The following table gives calculated values of the Debye temperature, elastic constant C11 and elastic constant C12 for 14 crystals of four elements. All calculations were carried out with MACE-MPA-0 in MACE.

\begin{tabular}{lrrrr}
\hline
crystal & structure & elastic Debye temperature (K) & C11 (GPa) & C12 (GPa) \\
\hline
RbLuAsI & R3m & 110.84 & 46.8 & 21.09 \\
Al2GaB3Sb6 & P3m1 & 264.95 & 90.8 & 41.53 \\
ScGaAg2S4 & I-42m & 208.72 & 66.8 & 56.80 \\
NiAuSnBi & P3m1 & 191.23 & 119.6 & 69.63 \\
ScGaCu2O4 & P-3m1 & 431.00 & 184.9 & 76.52 \\
ScInBi2O6 & R3 & 299.80 & 164.0 & 88.02 \\
Mg2ZnCdO4 & R-3m & 524.45 & 247.2 & 96.85 \\
Ti3NiPt2Ge3 & I-4m2 & 321.46 & 224.2 & 99.00 \\
TaAlWC & R3m & 302.03 & 297.2 & 117.48 \\
CaIrSO2 & P4/mmm & 371.13 & 284.3 & 122.45 \\
Zr3HfW2N6 & P-3m1 & 452.76 & 379.1 & 151.27 \\
ZrHfNO & R3m & 382.55 & 310.7 & 171.31 \\
TiTaNb2Co8 & R3m & 392.84 & 321.3 & 172.89 \\
Zr2HfSiO8 & R-3m & 504.41 & 311.6 & 174.82 \\
\hline
\end{tabular}

Among the crystals of the table, Mg2ZnCdO4 had the highest Debye temperature, at 524.45 K, and RbLuAsI the lowest, at 110.84 K. In most cases, a crystal with a higher elastic constant C11 than another also had a higher Debye temperature. An exception was found in TaAlWC and ScGaCu2O4. Although the elastic constant C11 was higher for TaAlWC (297.2 GPa) than for ScGaCu2O4 (184.9 GPa), the Debye temperature of TaAlWC was lower: 302.03 K against 431.00 K.